Films with (001) faces and their calculated surface energy and mean nearest-neighbour distance

The surface energy and mean nearest-neighbour distance given here for 6 films with (001) faces were obtained by calculation, with r2SCAN as the method and VASP 6.6.1 as the code.

```
crystal	crystal structure	film	surface energy (J/m²)	mean nearest-neighbour distance (Å)
CsI3(001)	Pnma	15.1 Å	0.09	3.153
SiGeO4(001)	P2_1/c	9.4 Å	1.91	1.723
Ta2O5(001)	C2/c	10.7 Å	1.76	1.863
Zr(001)	fcc	11.2 Å	1.49	3.105
GaAu(001)	Pnma	12.6 Å	0.96	2.609
KHgSe(001)	C2/m	7.2 Å	0.17	2.940
```

Across the table, crystals with a higher surface energy mostly have a smaller mean nearest-neighbour distance, although the link is not strict. One exception is Zr(001) compared with GaAu(001). Although the surface energy of Zr(001) is higher, at 1.49 J/m² against 0.96 J/m², its mean nearest-neighbour distance of 3.105 Å is larger than the 2.609 Å of GaAu(001). Of the crystals in the table, CsI3(001) has the largest mean nearest-neighbour distance, at 3.153 Å, and SiGeO4(001) the smallest mean nearest-neighbour distance, at 1.723 Å.